Table of band gaps for crystals that contain tin

For 9 crystals that contain tin we computed the band gaps with PBE0@PBE in GPAW, and the results are collected in the table. Before these calculations, the structures had already been relaxed with PBEsol. We list the mean atomic mass as well, but it is fixed by the formula and not computed in these runs.

| crystal | structure | mean atomic mass (u) | band gap (eV) |
|---|---|---|---|
| Sn5PbC6 | P3m1 | 72.7 | 1.75 |
| BaSr2Sn3O9 | P4/mmm | 54.2 | 3.63 |
| GeSnO4 | I4_1md | 42.6 | 3.57 |
| CaSnO3 | cubic perovskite | 41.4 | 4.25 |
| MgSnO3 | cubic perovskite | 38.2 | 3.23 |
| Si3GeSn2N8 | Pm | 36.2 | 4.01 |
| SnSiO4 | I4_1md | 35.1 | 5.02 |
| Si3Ge2SnN8 | Pm | 32.9 | 4.72 |
| Mg2SiSnN4 | I-4 | 31.4 | 4.04 |

Crystals with a larger band gap tend to have a lower mean atomic mass, though this is not a strict rule. An example that breaks the trend is BaSr2Sn3O9, which has a larger band gap than MgSnO3 (3.63 eV and 3.23 eV) but a mean atomic mass that is higher (54.2 u and 38.2 u). Among these crystals, Sn5PbC6 has the smallest band gap, 1.75 eV, while SnSiO4 has the largest band gap, 5.02 eV. The mean band gap is 4.45 eV among the 4 crystals that contain silicon and 3.29 eV among the rest.